**Data for nitrogen vacancies: calculated outward shift of the neighbours and maximum shift of a host atom**

This table collects calculated outward shift of the neighbours and maximum shift of a host atom for 18 nitrogen vacancies. The method throughout is PBEsol, and the program is VASP.

| crystal | crystal structure | defect | mean outward shift of neighbours (Å) | max. shift of a host atom (Å) |
|---|---|---|---|---|
| Y4AlInN6 | P3m1 | N vacancy (site 4 of 6), cell of 35 atoms | 0.128 | 0.20 |
| YSc2InN4 | I4/mmm | N vacancy (next to 1 In, 4 Sc and 1 Y), cell of 31 atoms | 0.049 | 0.23 |
| TiN | rock salt | N vacancy, cell of 31 atoms | 0.090 | 0.09 |
| Si3Ge3N8 | R-3m | N vacancy (next to 1 Ge and 3 Si), cell of 27 atoms | 0.016 | 0.12 |
| ZrN | NiAs type | N vacancy, +1.5% biaxial strain in the (0001) plane, cell of 35 atoms | 0.050 | 0.10 |
| MoN | P6_3/mmc | N vacancy, cell of 31 atoms | −0.003 | 0.06 |
| ScAl2N3 | P3m1 | N vacancy (next to 1 Al and 3 Sc), cell of 23 atoms | −0.024 | 0.03 |
| Ga2AsN | P-4m2 | N vacancy, cell of 31 atoms | −0.021 | 0.44 |
| Sc2GaN3 | P-3m1 | N vacancy (next to 6 Sc), −0.5% biaxial strain in the (0001) plane, cell of 23 atoms | 0.051 | 0.05 |
| YAl2N3 | Cmc2_1 | N vacancy (5-fold site), cell of 35 atoms | 0.043 | 0.18 |
| TiMoCN | P3m1 | N vacancy (next to 6 Mo), cell of 31 atoms | 0.040 | 0.08 |
| YIn3N4 | Pm-3m | N vacancy (next to 4 In and 2 Y), cell of 31 atoms | 0.030 | 0.06 |
| Zr2HfCN2 | P3m1 | N vacancy (next to 6 Zr), cell of 23 atoms | 0.054 | 0.06 |
| YSc4GaN6 | P2/m | N vacancy (site 3 of 4), cell of 23 atoms | 0.074 | 0.08 |
| AlN | zinc blende | N vacancy, cell of 31 atoms | 0.023 | 0.02 |
| Si3N4 | P31c | N vacancy (site 2 of 4), cell of 27 atoms | −0.076 | 0.08 |
| W4MoN5 | P-6m2 | N vacancy (site 2 of 3), cell of 39 atoms | −0.029 | 0.12 |
| HfGe5N8 | I-4 | N vacancy (next to 3 Ge), cell of 27 atoms | −0.053 | 0.19 |

The largest maximum shift of a host atom in the table belongs to the N vacancy in Ga2AsN (0.44 Å). The smallest maximum shift of a host atom belongs to the N vacancy in AlN (0.02 Å). Knowing the maximum shift of a host atom of a crystal here tells one little about its outward shift of the neighbours.